# Data for films that contain tin: band gap and ionisation energy

The table below lists the band gap and ionisation energy of 20 films that contain tin, as I calculated them with r2SCAN in VASP.

```json
[
  {"crystal": "ThPdSn(110)", "crystal structure": "half-Heusler", "film": "9.5 Å", "band gap (eV)": 0.236, "ionisation energy (eV)": 3.53},
  {"crystal": "Cu2SnTe3(100)", "crystal structure": "Imm2", "film": "4.3 Å", "band gap (eV)": 0.466, "ionisation energy (eV)": 4.67},
  {"crystal": "MgSnAs2(110)", "crystal structure": "I-42d", "film": "6.5 Å", "band gap (eV)": 0.704, "ionisation energy (eV)": 5.33},
  {"crystal": "Si2Ge2SnC(11-20)", "crystal structure": "P3m1", "film": "3.8 Å", "band gap (eV)": 0.775, "ionisation energy (eV)": 5.09},
  {"crystal": "Sn3Te2Se(11-20)", "crystal structure": "P-3m1", "film": "8.7 Å", "band gap (eV)": 0.840, "ionisation energy (eV)": 4.69},
  {"crystal": "GeSnSb2Te5(010)", "crystal structure": "Cm", "film": "6.2 Å", "band gap (eV)": 0.954, "ionisation energy (eV)": 4.64},
  {"crystal": "GeSn2Te2Se(11-20)", "crystal structure": "P3m1", "film": "4.3 Å", "band gap (eV)": 1.103, "ionisation energy (eV)": 4.92},
  {"crystal": "Sn2Te5(010)", "crystal structure": "C2/m", "film": "4.3 Å", "band gap (eV)": 1.189, "ionisation energy (eV)": 5.09},
  {"crystal": "Sn4PbTe4Se(100)", "crystal structure": "I4/mmm", "film": "4.4 Å", "band gap (eV)": 1.230, "ionisation energy (eV)": 4.84},
  {"crystal": "Si3Sn(110)", "crystal structure": "C2/m", "film": "11.6 Å, H-capped", "band gap (eV)": 1.368, "ionisation energy (eV)": 4.94},
  {"crystal": "GeSnSe2(110)", "crystal structure": "Cmc2_1", "film": "4.2 Å", "band gap (eV)": 1.403, "ionisation energy (eV)": 5.58},
  {"crystal": "PbSnS2(010)", "crystal structure": "Amm2", "film": "8.1 Å", "band gap (eV)": 1.444, "ionisation energy (eV)": 5.40},
  {"crystal": "CdSnP2(110)", "crystal structure": "I-42d", "film": "4.2 Å", "band gap (eV)": 1.605, "ionisation energy (eV)": 5.76},
  {"crystal": "SnS2(001)", "crystal structure": "Fd-3m", "film": "5.3 Å", "band gap (eV)": 1.617, "ionisation energy (eV)": 6.16},
  {"crystal": "SiSn(10-10)", "crystal structure": "wurtzite", "film": "3.7 Å, H-capped", "band gap (eV)": 1.699, "ionisation energy (eV)": 5.03},
  {"crystal": "SiGeSn(11-20)", "crystal structure": "P3m1", "film": "4.2 Å, H-capped", "band gap (eV)": 2.160, "ionisation energy (eV)": 5.09},
  {"crystal": "SnC(110)", "crystal structure": "zinc blende", "film": "7.1 Å, H-capped", "band gap (eV)": 2.412, "ionisation energy (eV)": 4.71},
  {"crystal": "HfSnO4(100)", "crystal structure": "C2/m", "film": "15.8 Å", "band gap (eV)": 2.476, "ionisation energy (eV)": 6.20},
  {"crystal": "Sr2HfSnO6(100)", "crystal structure": "I4/m", "film": "11.4 Å", "band gap (eV)": 3.243, "ionisation energy (eV)": 6.32},
  {"crystal": "Cs2SnCl6(110)", "crystal structure": "Fm-3m", "film": "3.7 Å", "band gap (eV)": 3.684, "ionisation energy (eV)": 7.29}
]
```

I find that a higher ionisation energy usually goes with a larger band gap here. The tendency does not hold for MgSnAs2(110) and SnC(110). The ionisation energy of MgSnAs2(110) is higher (5.33 eV against 4.71 eV), but its band gap (0.704 eV) is smaller than that of SnC(110) (2.412 eV). In this table the highest ionisation energy belongs to Cs2SnCl6(110), with 7.29 eV, and the lowest ionisation energy to ThPdSn(110), with 3.53 eV. With an ionisation energy of 4.67 eV for Cu2SnTe3(100) and 4.71 eV for SnC(110), the two are close in ionisation energy. Their band gap, however, is 0.466 eV and 2.412 eV.